Density and mean nearest-neighbour distance of crystals of space group Immm

The table below lists 7 crystals of space group Immm. For each crystal it gives the density and mean nearest-neighbour distance. All values were calculated with PBE+D3(BJ) in the unnamed code.

| crystal | density (g/cm³) | mean nearest-neighbour distance (Å) |
|---|---|---|
| In2Te3 | 6.8 | 3.0600 |
| NbCl5 | 3.0 | 2.4666 |
| CsO | 4.7 | 2.2275 |
| RbO | 3.8 | 2.1689 |
| TaInF5 | 4.6 | 2.0252 |
| TaGaF5 | 4.0 | 1.9820 |
| TaAlF5 | 5.3 | 1.8350 |

Let us start with the mean nearest-neighbour distance. In2Te3 has the largest mean nearest-neighbour distance in the table, at 3.0600 Å. TaAlF5 has the smallest, at 1.8350 Å. Does the density depend on the mean nearest-neighbour distance here? The table gives no clear sign of it. In TaAlF5 1.8350 Å, TaGaF5 1.9820 Å, TaInF5 2.0252 Å, the other elements stay the same. Only one element moves down a group. The mean nearest-neighbour distance goes up at every step of this series.